### Results for crystals that contain oxygen: maximum zone-centre phonon frequency without LO shift and density

This memo covers 9 crystals that contain oxygen. For each one the table gives maximum zone-centre phonon frequency without LO shift and density, as calculated with r2SCAN in the unnamed plane-wave code.

| crystal | structure | max. phonon at Γ, no LO shift (cm⁻¹) | density (g/cm³) |
|---|---|---|---|
| HfO2 | P4_2/nmc | 675.83 | 10.502 |
| LiTaO3 | R3c | 917.46 | 7.453 |
| LiIO3 | P6_3 | 815.72 | 4.521 |
| TiO2 | rutile | 811.81 | 4.250 |
| GeO2 | P4_12_12 | 947.71 | 3.935 |
| SiPbO4 | F-43m | 1055.04 | 3.446 |
| HfSiO4 | F-43m | 1084.76 | 3.263 |
| KIO3 | P6_3 | 826.44 | 2.943 |
| SiO2 | C222_1 | 1258.79 | 2.235 |

SiO2 comes out on top for maximum zone-centre phonon frequency without LO shift with 1258.79 cm⁻¹, while HfO2 sits at the bottom with 675.83 cm⁻¹. Sorting by maximum zone-centre phonon frequency without LO shift mostly sorts by density in reverse: crystals with a higher maximum zone-centre phonon frequency without LO shift generally show a lower density. LiTaO3 goes against this: its maximum zone-centre phonon frequency without LO shift is higher than that of TiO2 (917.46 cm⁻¹ against 811.81 cm⁻¹), yet its density is higher (7.453 g/cm³ against 4.250 g/cm³). GeO2 and KIO3 do not follow the trend either. The maximum zone-centre phonon frequency without LO shift of GeO2 is higher (947.71 cm⁻¹ versus 826.44 cm⁻¹), while its density is higher (3.935 g/cm³ versus 2.943 g/cm³ for KIO3). Averaged over the 3 crystals that contain silicon, the maximum zone-centre phonon frequency without LO shift is 1132.86 cm⁻¹. The others average 832.50 cm⁻¹.